Below are the density and volume per atom of 19 crystals of space group Cm. They were calculated, not measured. The method was PBE+D3(BJ), and the program was VASP. The column of mean atomic mass was not calculated. It is derived from each formula.

```
crystal       mean atomic mass (u)  density (g/cm³)  volume per atom (Å³)
B2PN                          16.7              2.9                 9.561
AlInS3                        47.6              3.8                20.703
Al2GaSe2S                     52.3              3.7                23.465
ScCuBr2Cl2                    56.5              3.8                24.568
Sn2SeS3                       68.8              4.9                23.322
ReWMoS6                       73.2              7.1                17.061
HfSnSeS3                      78.7              5.7                23.071
VSn2Se5S                      79.5              5.6                23.563
TaMoAs2Cl2                    82.9              7.4                18.533
MoTeS                         85.2              6.7                20.983
NbWSe3S                       91.0              7.7                19.654
GeSnSb4Se8                    93.6              6.0                26.029
HfSn2Se5S                     93.6              6.2                25.026
GaInTeSe                      97.8              5.5                29.636
TaWSe2S2                      97.8              8.4                19.325
TaMoTe2S2                     99.4              7.7                21.426
Ta4Se7S                      109.1              8.5                21.186
BiSb2AsTe5Se                 124.4              6.8                30.171
BiSb5Te9                     131.1              6.8                31.825
```

The density and the mean atomic mass tend to rise together. This holds for most, though not necessarily all, entries. ReWMoS6 does not fit this pattern when set beside GaInTeSe. Its density is higher, 7.1 g/cm³ against 5.5 g/cm³. Its mean atomic mass is lower, 73.2 u against 97.8 u. GaInTeSe is less dense than ReWMoS6, although its atoms are heavier. The reason is the space per atom. Each atom of GaInTeSe occupies 29.636 Å³. In ReWMoS6 the value is 17.061 Å³. A further counterexample is TaWSe2S2 compared with BiSb5Te9. The density of TaWSe2S2 is 8.4 g/cm³. The density of BiSb5Te9 is 6.8 g/cm³. Even so, the mean atomic mass of TaWSe2S2 is lower: 97.8 u for TaWSe2S2 against 131.1 u for BiSb5Te9. BiSb5Te9 has the heavier atoms of the two. It is nevertheless the less dense one. Its atoms take up more room: 31.825 Å³ against 19.325 Å³ for TaWSe2S2. Density is mean atomic mass over volume per atom. The larger volume therefore explains the difference. A similar density does not imply a similar mean atomic mass. MoTeS has 6.7 g/cm³ and BiSb5Te9 has 6.8 g/cm³. The mean atomic masses are 85.2 u and 131.1 u.